### Crystals that contain niobium compared by minimum direct gap and formation energy

The minimum direct gap and formation energy listed here for 9 crystals that contain niobium are calculated values (PBE, GPAW 26.7.0). The mean atomic mass is not a calculated result but follows from the formula.

```
crystal               mean atomic mass (u)  minimum direct gap (eV)  formation energy (eV/atom)
TaNbO5 (Imma)                         50.6                     2.02                      -2.741
ScNbSn2O6 (P4/mmm)                    47.1                     1.15                      -2.153
NaNbSb2O6 (P4mm)                      45.5                     1.30                      -1.656
YNbO4 (Pmc2_1)                        41.0                     2.97                      -3.040
YNbO4 (P-4m2)                         41.0                     2.10                      -2.949
RbCa2Nb3O10 (P4/mmm)                  37.8                     2.08                      -2.786
NaCa2Nb3O10 (P4/mmm)                  33.9                     2.06                      -2.725
NbAlO4 (P2_1/c)                       30.6                     2.15                      -2.558
NbAlO4 (I4_1/a)                       30.6                     3.04                      -2.727
```

The largest minimum direct gap belongs to NbAlO4 (I4_1/a), at 3.04 eV, and the smallest minimum direct gap to ScNbSn2O6, at 1.15 eV. In this table, a higher mean atomic mass usually comes with a smaller minimum direct gap. Not every pair fits. Although the mean atomic mass of YNbO4 (Pmc2_1) is higher than that of NaCa2Nb3O10 (41.0 u, 33.9 u), its minimum direct gap, 2.97 eV, is larger than the 2.06 eV of NaCa2Nb3O10.